Calculations with PBE, carried out in VASP 6.6.1, provide the formation energy, density and volume per atom of the 9 crystals that contain titanium listed in the table below. The column for the mean atomic mass is derived from the formula of each crystal rather than from the calculations.

| crystal | mean atomic mass (u) | formation energy (eV/atom) | density (g/cm³) | volume per atom (Å³) |
|---|---|---|---|---|
| Ti2O3 (R-3c) | 29 | −2.911 | 4.5 | 10.55 |
| TiRu2GeO8 (Immm) | 38 | −1.593 | 5.9 | 10.65 |
| TiFe6Si6 (P6/mmm) | 42 | −0.471 | 5.9 | 12.02 |
| LaTi2AgO6 (P4/mmm) | 44 | −2.743 | 6.1 | 11.99 |
| TiTaC2 (P-6m2) | 63 | −0.620 | 8.3 | 12.69 |
| Ti3Al3RhRu5 (P4mm) | 69 | −0.779 | 8.2 | 14.13 |
| Hf2TiMoSi4 (Pmmm) | 77 | −0.355 | 7.9 | 16.02 |
| TiPd5 (F-43m) | 97 | −0.181 | 10.0 | 16.10 |
| TiTaNbIr9 (P4mm) | 171 | −0.684 | 19.0 | 14.91 |

Of the crystals in the table, TiPd5 has the largest volume per atom (16.10 Å³) and Ti2O3 the smallest (10.55 Å³). Crystals with a larger volume per atom tend to have a higher mean atomic mass as well, although the relation is not strict.

TiFe6Si6 departs from this tendency: its volume per atom is larger than that of LaTi2AgO6 (12.02 Å³ against 11.99 Å³), yet its mean atomic mass is lower (42 u against 44 u). Separating the 3 crystals that contain oxygen from the remainder gives mean values of the volume per atom of 11.06 Å³ and 14.31 Å³, respectively.

Whether each of these crystals can actually be prepared is not determined by calculations of this type, and several exist only on paper.